**Shear modulus and elastic constant C12 of crystals that contain aluminium**

The following 11 crystals that contain aluminium are listed with their shear modulus and elastic constant C12, as calculated with PBE in the program VASP. Unlike the other columns, the mean atomic mass is not calculated but taken from the formula of each crystal.

| crystal | structure | shear modulus (GPa) | mean atomic mass (u) | C12 (GPa) |
|---|---|---|---|---|
| TiAlRu2 | Heusler | 94 | 69.25 | 149.40 |
| Al3NiRhIr | P4mm | 79 | 72.46 | 131.66 |
| TiTaAl5Co | P4/mmm | 79 | 52.83 | 123.90 |
| AlMo3 | P4/mmm | 76 | 78.71 | 169.97 |
| Al2CuIr | P4/mmm | 72 | 77.43 | 126.20 |
| AlRh | P3m1 | 58 | 64.95 | 89.68 |
| AlNiCu2 | P3m1 | 54 | 53.19 | 107.70 |
| AlGa4P5 | I-4 | 50 | 46.07 | 43.91 |
| ScAl | CsCl type | 40 | 35.97 | 68.74 |
| AlBSb2 | R3m | 40 | 70.33 | 31.86 |
| AlNiCu | half-Heusler | 12 | 49.74 | 103.31 |

Of the crystals in the table, AlMo3 has the highest elastic constant C12 at 169.97 GPa, and AlBSb2 has the lowest, at 31.86 GPa. As a rule, the crystals with the higher elastic constant C12 are also those whose shear modulus is higher. AlNiCu and AlGa4P5 go against this tendency. The elastic constant C12 of AlNiCu is higher (103.31 GPa against 43.91 GPa), while its shear modulus is lower: 12 GPa against 50 GPa.